This table covers 11 films that contain gallium. For each crystal it gives ionisation energy, electron affinity, minimum direct gap and surface energy, as calculated with LDA in VASP.

```
crystal            crystal structure    film  ionisation energy (eV)  electron affinity (eV)  minimum direct gap (eV)  surface energy (J/m²)
RbGaF4(100)                    I-4m2   3.7 Å                    7.99                    3.49                      4.7                    0.3
AgGaS2(110)                    I-42d   4.0 Å                    6.49                    4.03                      2.7                    0.5
GaAl3As4(11-20)                  R3m   4.0 Å                    5.71                    3.98                      1.9                    0.7
GaInAsN(11-20)                   R3m   3.7 Å                    5.62                    3.88                      1.9                    0.7
GaAlAs2(010)                      Cm   4.0 Å                    5.83                    4.00                      1.8                    0.7
GaInO3(10-10)               P6_3/mmc  11.4 Å                    6.28                    5.13                      1.3                    1.2
Ga3SbAsP(100)                   Imm2   4.0 Å                    4.88                    4.06                      0.8                    0.6
Ga2GeTe(11-20)                   R3m   8.3 Å                    4.84                    4.35                      0.7                    0.6
Al2Ga3P5(010)                     Cm   5.7 Å                    5.68                    5.36                      0.6                    1.1
GaAlP2(100)                    P-4m2   5.8 Å                    5.69                    5.37                      0.6                    1.1
AlGa4As3P2(11-20)                R3m   5.9 Å                    5.38                    5.20                      0.4                    0.9
```

Crystals with a larger electron affinity mostly have a higher surface energy as well. The rule has exceptions. The tendency fails for AgGaS2(110) and GaInAsN(11-20). The electron affinity is 4.03 eV for AgGaS2(110) and 3.88 eV for GaInAsN(11-20). The surface energy is 0.5 J/m² for AgGaS2(110) and 0.7 J/m² for GaInAsN(11-20), so that of AgGaS2(110) is lower. The surface energy ranges from 0.3 J/m² for RbGaF4(100) to 1.2 J/m² for GaInO3(10-10).